We calculated the maximum atomic spin moment and lattice parameter c of 10 crystals of space group R3c that contain oxygen with PBEsol in VASP, and the table collects the results.

```json
[
  {"crystal": "GdGaO3", "max. spin moment of an atom (μB)": 6.787, "c (Å)": 13.13},
  {"crystal": "MnGeO3", "max. spin moment of an atom (μB)": 4.364, "c (Å)": 13.09},
  {"crystal": "MnFeO3", "max. spin moment of an atom (μB)": 3.729, "c (Å)": 13.39},
  {"crystal": "MnBiO3", "max. spin moment of an atom (μB)": 3.634, "c (Å)": 13.61},
  {"crystal": "MnPbO3", "max. spin moment of an atom (μB)": 2.812, "c (Å)": 13.16},
  {"crystal": "CrSnO3", "max. spin moment of an atom (μB)": 2.403, "c (Å)": 13.12},
  {"crystal": "VInO3", "max. spin moment of an atom (μB)": 1.793, "c (Å)": 13.67},
  {"crystal": "NiAsO3", "max. spin moment of an atom (μB)": 1.451, "c (Å)": 14.23},
  {"crystal": "CuSnO3", "max. spin moment of an atom (μB)": 0.610, "c (Å)": 14.03},
  {"crystal": "TiIrO3", "max. spin moment of an atom (μB)": 0.421, "c (Å)": 15.28}
]
```

GdGaO3 has the largest maximum atomic spin moment in the table, 6.787 μB, and TiIrO3 the smallest, 0.421 μB. Comparing any two crystals, the one with the larger lattice parameter c usually has the smaller maximum atomic spin moment. For MnFeO3 and CrSnO3, the lattice parameter c is 13.39 Å and 13.12 Å, and the maximum atomic spin moment is 3.729 μB and 2.403 μB. Here the crystal with the larger lattice parameter c has the larger maximum atomic spin moment, against the tendency.